# Calculated formation energy, density and volume per atom of crystals that contain silicon

The table below lists the formation energy, density and volume per atom of 11 crystals that contain silicon, as calculated with MACE-MPA-0 in MACE 0.3.16. No calculation is involved in the mean atomic mass, which is determined by the formula.

| crystal | structure | mean atomic mass (u) | formation energy (eV/atom) | density (g/cm³) | volume per atom (Å³) |
|---|---|---|---|---|---|
| CaAl2Si2O8 | P-3c1 | 21.40 | -3.170 | 2.678 | 13.3 |
| FeSi | P6_3/mmc | 41.97 | 0.220 | 4.689 | 14.9 |
| Co2PdRuSi8 | Pmmm | 45.84 | -0.377 | 5.372 | 14.2 |
| Si3Ge4Sn | I2_12_12_1 | 61.69 | 0.063 | 4.401 | 23.3 |
| Si3Ge4Sn | P-43m | 61.69 | 0.069 | 4.415 | 23.2 |
| SiGe4Sn3C2 | Cm | 69.88 | 0.432 | 5.558 | 20.9 |
| IrRuSi2 | Pmn2_1 | 87.36 | -0.678 | 10.359 | 14.0 |
| Hf2AlSi2 | Immm | 88.03 | -0.625 | 8.843 | 16.5 |
| La2AlPtSi2 | Imm2 | 92.68 | -0.939 | 6.739 | 22.8 |
| SiSn7 | P-43m | 107.38 | 0.065 | 5.344 | 33.4 |
| Zr4Hf3Si | Pmm2 | 116.06 | -0.105 | 8.966 | 21.5 |

The mean atomic masses roughly follow the densities, with the higher mean atomic masses found mostly among the crystals of higher density. Compare IrRuSi2 and SiSn7: the density is higher for IrRuSi2 (10.359 g/cm³ against 5.344 g/cm³), whereas the mean atomic mass of IrRuSi2 is lower (87.36 u against 107.38 u). This does not follow the tendency. The volume per atom is 33.4 Å³ for SiSn7 and 14.0 Å³ for IrRuSi2. This difference accounts for the lower density of SiSn7, even though its atoms are heavier. For Co2PdRuSi8 and SiSn7, the densities agree closely (5.372 g/cm³ and 5.344 g/cm³), while the mean atomic mass is 45.84 u for the first and 107.38 u for the second. Of the crystals listed, IrRuSi2 has the highest density, 10.359 g/cm³, and CaAl2Si2O8 has the lowest density, 2.678 g/cm³.